## Density, minimum optical phonon frequency and volume per atom for crystals that contain selenium

Here is what I got for 10 crystals that contain selenium. The table lists their density, minimum optical phonon frequency and volume per atom, all calculated with SevenNet-0+D3(BJ) in SevenNet.

```
crystal,density (g/cm³),min. optical phonon at Γ (cm⁻¹),volume per atom (Å³)
ZrPtSe4 (P2/m),7.6,-28,22.0
MoTeSe (P-6m2),7.6,17,22.2
Sn3Se4S2 (Cm),5.7,40,23.9
AlSe (C2/m),3.5,92,25.0
SbAsTeSe2 (R3m),6.2,39,25.8
Ga3InSe4 (Cm),5.1,36,26.0
Bi3SbSe6 (R3m),7.3,18,27.8
GaIn3Se4 (Pm),5.3,32,28.4
In3Se2S (Cm),5.2,29,28.5
BiSbTeSe2 (R3m),7.1,39,28.9
```

Taking only the 3 crystals that contain tellurium, the average density is 7.0 g/cm³. The remaining crystals average 5.7 g/cm³. As a rough trend, the entries with a higher density have a lower minimum optical phonon frequency. It doesn't hold for every pair. For BiSbTeSe2 I get a density of 7.1 g/cm³ and a minimum optical phonon frequency of 39 cm⁻¹, for In3Se2S a density of 5.2 g/cm³ and a minimum optical phonon frequency of 29 cm⁻¹, so BiSbTeSe2 has the higher density but its minimum optical phonon frequency is higher. Some frequencies in the table are negative. This is the usual way of writing imaginary frequencies, and their presence means the structure is not stable as given.